Computed band gap, mean nearest-neighbour distance and density of states near the Fermi level for a set of films that contain aluminium

Calculations with PBE in VASP gave the band gap, mean nearest-neighbour distance and density of states near the Fermi level of the 16 films that contain aluminium shown below.

| crystal | crystal structure | film | band gap (eV) | mean nearest-neighbour distance (Å) | DOS within 0.2 eV of the Fermi level (states/eV per atom) |
|---|---|---|---|---|---|
| AlCo(11-20) | R-3m | 6.8 Å | 0.00 | 2.43 | 0.981 |
| AlNiCu(010) | – | 7 Å, Al at the surface | 0.00 | 2.39 | 0.502 |
| Al3Cu2(10-11) | P-3m1 | 8.8 Å | 0.00 | 2.48 | 0.387 |
| AlNi(110) | – | 12 Å, Al at the surface | 0.00 | 2.47 | 0.493 |
| AlAg(11-20) | WC type | 4.4 Å | 0.00 | 2.66 | 0.542 |
| Al2Ni7S6(10-11) | – | 12 Å, Al at the surface | 0.00 | 2.24 | 0.543 |
| Zr2Al3Ir3(100) | – | 8 Å, Ir at the surface | 0.00 | 2.56 | 0.704 |
| Ti3AlGaSn(001) | – | 14 Å, Sn at the surface | 0.00 | 2.76 | 0.872 |
| Al3Fe2(0001) | – | 12 Å, Fe at the surface | 0.00 | 2.60 | 1.121 |
| Ti2Al3Ni5(110) | – | 10 Å, Ti at the surface | 0.00 | 2.48 | 0.610 |
| TiAl2(010) | Cmmm | 12.1 Å | 0.00 | 2.73 | 0.486 |
| LiAl3(100) | I4/mmm | 8.1 Å | 0.00 | 2.78 | 0.381 |
| AlNi2Sb(100) | Pmn2_1 | 5.8 Å | 0.00 | 2.46 | 0.595 |
| Y3Al2(100) | P4_2/mnm | 16.5 Å | 0.00 | 2.99 | 1.143 |
| Ti2AlGa(110) | P4/mmm | 8.0 Å | 0.00 | 2.77 | 1.117 |
| Al2CoCu(010) | Pmc2_1 | 10.2 Å | 0.00 | 2.45 | 0.599 |

The mean nearest-neighbour distance and the density of states near the Fermi level show no evident connection here. The largest mean nearest-neighbour distance in the table belongs to Y3Al2(100) (2.99 Å), the smallest to Al2Ni7S6(10-11) (2.24 Å). LiAl3(100) and Ti2AlGa(110) have nearly the same mean nearest-neighbour distance, 2.78 Å and 2.77 Å, but clearly different densities of states near the Fermi level, 0.381 states/eV per atom and 1.117 states/eV per atom.